Calculations with MACE-MPA-0 in MACE 0.3.16 supply the outward shift of the neighbours, maximum shift of a host atom and defect formation energy of 6 point defects in crystals that contain arsenic, which the following table sets side by side.

```
crystal	crystal structure	defect	mean outward shift of neighbours (Å)	max. shift of a host atom (Å)	defect formation energy (eV)
AlIn2As3	I-4m2	As vacancy (next to 4 In), cell of 29 atoms	-0.51	0.519	1.8
Ge3As4	P31c	As-on-Ge antisite (site 2 of 2), cell of 28 atoms	0.05	0.274	0.1
Cu3AsS4	P-43m	As-on-S antisite, cell of 32 atoms	0.09	0.136	0.6
In6Sb5As	P-4m2	As-on-Sb antisite (site 1 of 3), cell of 24 atoms	-0.13	0.133	-0.2
AlGa2As2P	Imm2	P-on-Ga antisite, cell of 30 atoms	-0.07	0.073	1.9
GaAs	R-3m	Ga-on-As antisite, cell of 28 atoms	-0.01	0.034	1.2
```

This set of crystals reveals no clear connection between the maximum shift of a host atom and the defect formation energy. The As vacancy in AlIn2As3 has the largest maximum shift of a host atom in the table, 0.519 Å, while the Ga-on-As antisite in GaAs has the smallest, 0.034 Å. Each defect is neutral, and its energy describes the exchange of atoms with the pure elements.